### Results for crystals of space group C2/m: net spin moments per atom

Below are 11 crystals of space group C2/m. Their net spin moments per atom come from calculations with r2SCAN, run in VASP 6.6.1. Before these calculations, each structure had been relaxed with PBE. Keep in mind that the mean atomic mass is fixed by the formula. It is not an outcome of the calculations.

<table>
<tr><th>crystal</th><th>mean atomic mass (u)</th><th>net moment per atom (μB)</th></tr>
<tr><td>TiNbMo2O8</td><td>38.39</td><td>0.36</td></tr>
<tr><td>MnCdO2</td><td>49.84</td><td>0.00</td></tr>
<tr><td>Cr2PbAs2H2O10</td><td>36.65</td><td>0.35</td></tr>
<tr><td>MnSnN2</td><td>50.42</td><td>0.00</td></tr>
<tr><td>NaMnO2</td><td>27.48</td><td>1.00</td></tr>
<tr><td>CrGa4</td><td>66.18</td><td>0.00</td></tr>
<tr><td>CaMnTe2</td><td>87.55</td><td>0.00</td></tr>
<tr><td>Ru2PbAs2H2O10</td><td>42.42</td><td>0.12</td></tr>
<tr><td>Mn3CrO8</td><td>28.73</td><td>0.08</td></tr>
<tr><td>Hf2TiNbO8</td><td>52.15</td><td>0.08</td></tr>
<tr><td>Mn4AlGaP4</td><td>44.04</td><td>0.76</td></tr>
</table>

The net spin moment per atom and the mean atomic mass tend to move in opposite directions. A crystal with a larger net spin moment per atom usually has a lower mean atomic mass. Not every pair fits. Compare Mn4AlGaP4 (net spin moment per atom 0.76 μB, mean atomic mass 44.04 u) with Mn3CrO8 (net spin moment per atom 0.08 μB, mean atomic mass 28.73 u). The net spin moment per atom is larger for Mn4AlGaP4, and yet the mean atomic mass is higher. Likewise, compare Hf2TiNbO8 with MnCdO2. The net spin moment per atom is larger for Hf2TiNbO8, at 0.08 μB rather than 0.00 μB. The mean atomic mass does not follow this order. It is higher for Hf2TiNbO8, 52.15 u against 49.84 u.